The minimum direct gap, formation energy and mean nearest-neighbour distance given here for 8 crystals of space group Pm were obtained by calculation, using r2SCAN as implemented in VASP.

```
crystal      minimum direct gap (eV)  formation energy (eV/atom)  mean nearest-neighbour distance (Å)
NaLiH2S2                         3.9                       -0.84                                1.769
RbAuH2S2                         1.6                       -0.43                                1.806
ZrSi2GeO8                        2.0                       -2.72                                1.835
Ta3VO10                          1.9                       -2.93                                1.848
In3BN4                           0.5                       -0.07                                1.864
Y2GaInN4                         1.1                       -0.99                                2.087
Mg3Cd3Te4S2                      1.3                       -0.89                                2.645
Sn4Te2SeS                        1.0                       -0.32                                2.771
```

The minimum direct gap ranges from 0.5 eV for In3BN4 to 3.9 eV for NaLiH2S2. The minimum direct gap and the mean nearest-neighbour distance tend to run in opposite directions here: a larger minimum direct gap usually comes with a smaller mean nearest-neighbour distance. Mg3Cd3Te4S2 and In3BN4 go against this tendency. The minimum direct gap of Mg3Cd3Te4S2 (1.3 eV) is larger than that of In3BN4 (0.5 eV), yet its mean nearest-neighbour distance (2.645 Å) is larger than the mean nearest-neighbour distance of In3BN4 (1.864 Å).